### Worked example: change in volume per atom and distance to the site's neighbours of point defects in crystals that contain tantalum

The table below lists the calculated change in volume per atom and distance to the site's neighbours of 10 point defects in crystals that contain tantalum, obtained with PET-OMAD-S in UPET.

| crystal | crystal structure | defect | change in volume (%) | mean distance to neighbours (Å) |
|---|---|---|---|---|
| Ta | bcc | 6.25% Mo | -1.0 | 2.78 |
| TaMoN | P4/nmm | 25% W | -0.9 | 2.19 |
| TaNi2 | I4/mmm | 11.1% Ti | -0.6 | 2.56 |
| TaW7N8 | Pm | Ti-doped, cell of 32 atoms | -0.5 | 2.18 |
| Ta2NbN3 | P-6 | 8.33% Zr | 0.5 | 2.10 |
| TiTa2NbC4 | P2/m | 12.5% Hf | 0.7 | 2.23 |
| Ta2O5 | Cmmm | 5% Se | 1.6 | 2.58 |
| Ta2WSi6 | C222 | 4.17% Sn | 1.8 | 2.89 |
| TaWCN | Pmm2 | 12.5% Si | 3.1 | 2.35 |
| TaNbC | Cm | 16.7% P | 4.9 | 2.36 |

No clear connection between change in volume per atom and distance to the site's neighbours can be read from these values.